The table holds calculated minimum direct gaps of 14 crystals of space group P4/mmm that contain oxygen. Method: PBEsol. Program: FLEUR MaX-R8.1. The mean atomic mass comes from the formula, not from the calculations.

| crystal | minimum direct gap (eV) | mean atomic mass (u) |
|---|---|---|
| La8Te3SO8 | 2.0 | 82.7 |
| HfSnPb2O6 | 2.4 | 80.8 |
| HfSnO4 | 0.9 | 60.2 |
| Ba2TaAlO6 | 1.3 | 57.9 |
| Sr2ZrHfO6 | 3.7 | 54.1 |
| BaTi2PbO6 | 1.9 | 53.6 |
| Sr2ZrSnO6 | 3.7 | 48.1 |
| ZrAl2PbO6 | 2.7 | 44.8 |
| MgCdO2 | 2.0 | 42.2 |
| Sr2ScNbO6 | 0.9 | 40.9 |
| BaSr2Ti3O9 | 2.1 | 40.0 |
| Ca2ScNbO6 | 1.4 | 31.4 |
| Mg2ScNbO6 | 1.7 | 28.2 |
| Mg3ZnO4 | 3.5 | 25.3 |

In the series Mg2ScNbO6 1.7 eV, Ca2ScNbO6 1.4 eV, Sr2ScNbO6 0.9 eV, one element changes down its group. The minimum direct gap falls at every step. Here the mean atomic mass says little about the minimum direct gap. No clear trend is seen. For Sr2ZrHfO6 and BaTi2PbO6, the mean atomic mass is close: 54.1 u and 53.6 u. The minimum direct gap, however, is 3.7 eV for Sr2ZrHfO6 and 1.9 eV for BaTi2PbO6. Of the crystals in the table, 3 contain zirconium. Mean minimum direct gap of this group: 3.4 eV. Mean minimum direct gap of the others: 1.8 eV.